Calculations with PBE+D3(BJ) in GPAW 26.7.0 gave the minimum direct gap and volume per atom shown here. The set covers 18 crystals of three elements.

```
crystal                    minimum direct gap (eV)  volume per atom (Å³)
BaMg2As2 (P-3m1)                             1.522                  26.3
Cd2SeS (R3m)                                 0.698                  26.6
WMoSe4 (Cm)                                  1.234                  19.7
ZnHgS2 (R3m)                                 0.472                  22.5
AlB3As4 (Pmm2)                               0.594                  19.2
CsPbF3 (cubic perovskite)                    2.784                  23.0
LiAsBr4 (C2/m)                               2.180                  26.3
TiAsCl (P3m1)                                0.878                  20.3
CaMg2Sb2 (P-3m1)                             1.484                  27.3
Mo2TeS3 (P3m1)                               0.955                  18.7
BaMg2Sb2 (P-3m1)                             1.589                  31.4
TaSbC2 (R3m)                                 1.489                  18.0
W4SeS7 (Pm)                                  1.363                  17.7
LiGaO2 (P6_3/mmc)                            2.923                  11.2
ZrIN (Pmmn)                                  1.244                  23.8
Si4GeC7 (P-6)                                0.273                  13.0
LiICl2 (R-3m)                                1.913                  31.0
SbOF (P2_1/c)                                2.984                  15.5
```

In this set, the volume per atom does not follow the minimum direct gap. The minimum direct gap hardly separates CaMg2Sb2 (1.484 eV) from TaSbC2 (1.489 eV). The volume per atom does, at 27.3 Å³ and 18.0 Å³. The 3 crystals that contain magnesium have a mean volume per atom of 28.3 Å³. The rest average 20.4 Å³.